Sulfur vacancies in crystals that contain sulfur: outward shift of the neighbours, gap between filled and empty levels and defect formation energy

Each row of the table is one of 11 sulfur vacancies in crystals that contain sulfur, and the columns give its outward shift of the neighbours, gap between filled and empty levels and defect formation energy. The numbers were calculated in VASP 6.6.1 with PBEsol.

<table>
<tr><th>crystal</th><th>crystal structure</th><th>defect</th><th>mean outward shift of neighbours (Å)</th><th>gap between filled and empty levels (eV)</th><th>defect formation energy (eV)</th></tr>
<tr><td>MgS</td><td>P6_3mc</td><td>S vacancy (site 2 of 2), cell of 31 atoms</td><td>−0.18</td><td>1.6</td><td>4.232</td></tr>
<tr><td>Mg3Zn5S8</td><td>Pm</td><td>S vacancy (site 6 of 8), cell of 31 atoms</td><td>−0.17</td><td>1.5</td><td>3.879</td></tr>
<tr><td>Zn4CdS5</td><td>R3m</td><td>S vacancy (site 2 of 5), cell of 29 atoms</td><td>−0.24</td><td>1.6</td><td>3.767</td></tr>
<tr><td>CdS</td><td>zinc blende</td><td>S vacancy, cell of 31 atoms</td><td>−0.42</td><td>1.8</td><td>2.783</td></tr>
<tr><td>Cd5HgS6</td><td>Pm</td><td>S vacancy (site 4 of 6), cell of 23 atoms</td><td>−0.22</td><td>1.3</td><td>2.138</td></tr>
<tr><td>Pb5SeS4</td><td>R-3m</td><td>S vacancy (site 2 of 2), cell of 29 atoms</td><td>−0.07</td><td>0.2</td><td>2.074</td></tr>
<tr><td>ZnS</td><td>R3m</td><td>S vacancy (site 4 of 7), cell of 41 atoms</td><td>−0.31</td><td>2.0</td><td>2.049</td></tr>
<tr><td>InAgS2</td><td>I-42d</td><td>S vacancy, cell of 31 atoms</td><td>0.13</td><td>0.9</td><td>1.873</td></tr>
<tr><td>Sn2SeS3</td><td>Imm2</td><td>S vacancy (site 1 of 3), cell of 23 atoms</td><td>0.08</td><td>0.0</td><td>1.839</td></tr>
<tr><td>TlBiS2</td><td>R-3m</td><td>S vacancy, cell of 27 atoms</td><td>−0.08</td><td>0.6</td><td>1.747</td></tr>
<tr><td>PbS2</td><td>I4/mcm</td><td>S vacancy, cell of 23 atoms</td><td>−0.17</td><td>0.0</td><td>0.601</td></tr>
</table>

Across the table, a larger outward shift of the neighbours tends to go with a smaller gap between filled and empty levels. Compare the S vacancy in InAgS2 with the S vacancy in PbS2. Although the S vacancy in InAgS2 has the larger outward shift of the neighbours (0.13 Å, against −0.17 Å), its gap between filled and empty levels of 0.9 eV is larger than the 0.0 eV of the S vacancy in PbS2.

Each defect is neutral. Its energy is for atoms taken from or returned to the pure elements.